Calculated densities of states near the Fermi level of crystals that contain tantalum

The table lists the densities of states near the Fermi level of 15 crystals that contain tantalum, calculated with LDA in VASP. Before the property calculations, each structure was relaxed with PBE. The listed mean atomic mass derives from composition alone, not from the calculations.

\begin{tabular}{lrrr}
\hline
crystal & structure & mean atomic mass (u) & DOS within 0.2 eV of the Fermi level (states/eV per atom) \\
\hline
Ta2CuPt & P4/mmm & 155 & 0.926 \\
Ta3Ga2 & P4/mbm & 136 & 0.342 \\
HfTaGa4 & Pmmm & 106 & 0.425 \\
Ta2SiC & Pmm2 & 100 & 0.582 \\
TaWCN & Pmm2 & 98 & 0.097 \\
HfTaC2 & R-3m & 96 & 0.288 \\
TaSiAs & P4/nmm & 95 & 0.252 \\
TaNi3 & Pmmn & 89 & 0.624 \\
TaW2Si6 & C2/m & 80 & 0.250 \\
HfTa2Nb2C5 & Imm2 & 79 & 0.299 \\
TaMoN2 & P-3m1 & 76 & 0.395 \\
Ba2TaBiO6 & P4/mmm & 76 & 0.092 \\
Zr2TaNbSi4 & Pmmm & 71 & 0.489 \\
Ba2TiTaO6 & P4/mmm & 60 & 0.229 \\
TaVS5 & I4mm & 56 & 0.612 \\
\hline
\end{tabular}

Values of density of states near the Fermi level range from 0.092 states/eV per atom for Ba2TaBiO6 to 0.926 states/eV per atom for Ta2CuPt. Within these crystals, the mean atomic mass gives little guide to the density of states near the Fermi level.